**Crystals of space group P3m1 that contain tin: calculated elastic constant C44, bulk modulus, minimum optical phonon frequency and Young's modulus**

Each of the 9 crystals of space group P3m1 that contain tin in the table was calculated with SevenNet-l3i5 in SevenNet, and the columns give the resulting elastic constant C44, bulk modulus, minimum optical phonon frequency and Young's modulus.

```
crystal,C44 (GPa),bulk modulus (GPa),min. optical phonon at Γ (cm⁻¹),Young's modulus (GPa)
ZrGe3Sn4,6,55,19.7,26.69
AgAuSn2,17,63,23.1,34.76
Si5Ge6Sn,25,68,34.7,78.10
InCuSn,8,54,51.9,15.13
SiGeSn2,19,54,58.9,47.57
Si2GeSnC2,21,111,62.1,90.05
MgSnP2,19,49,80.4,55.95
SiSnC2,84,177,87.0,244.74
Si2SnC3,69,149,118.3,204.20
```

The highest minimum optical phonon frequency in the table belongs to Si2SnC3 (118.3 cm⁻¹), the lowest to ZrGe3Sn4 (19.7 cm⁻¹). Where the minimum optical phonon frequency is higher, the Young's modulus is usually higher too. Against this tendency, InCuSn combines a higher minimum optical phonon frequency than AgAuSn2 (51.9 cm⁻¹ against 23.1 cm⁻¹) with a Young's modulus that is lower (15.13 GPa against 34.76 GPa).